**A survey of crystals of space group P3m1: computed densities of states near the Fermi level**

Gathered in the table are 9 crystals of space group P3m1, together with their densities of states near the Fermi level as calculated with VASP 6.6.1 using PBE. The geometries entering these calculations stem from an earlier relaxation with PBEsol. Mean atomic masses are included for reference and follow from the formulas rather than from any calculation.

| crystal | DOS within 0.2 eV of the Fermi level (states/eV per atom) | mean atomic mass (u) |
|---|---|---|
| Mn2Fe3Co | 1.319 | 56 |
| Si3C | 0.240 | 24 |
| AuPb2SbTe5 | 0.637 | 152 |
| TiAl3Cu | 0.604 | 38 |
| Cr3RuCN3 | 0.698 | 39 |
| AuGe2SbTe5 | 0.580 | 122 |
| AuSn2SbTe5 | 0.526 | 133 |
| TaSiGe2 | 0.765 | 89 |
| In3Cd5 | 0.396 | 113 |

Within this table, the density of states near the Fermi level and the mean atomic mass show no clear relation to each other. Of the crystals in the table, Mn2Fe3Co has the highest density of states near the Fermi level, at 1.319 states/eV per atom, while Si3C has the lowest, at 0.240 states/eV per atom. In the sequence AuGe2SbTe5 0.580 states/eV per atom, AuSn2SbTe5 0.526 states/eV per atom, AuPb2SbTe5 0.637 states/eV per atom, which differs only in one element taken from successive rows of a group, the density of states near the Fermi level goes up at some steps and down at others.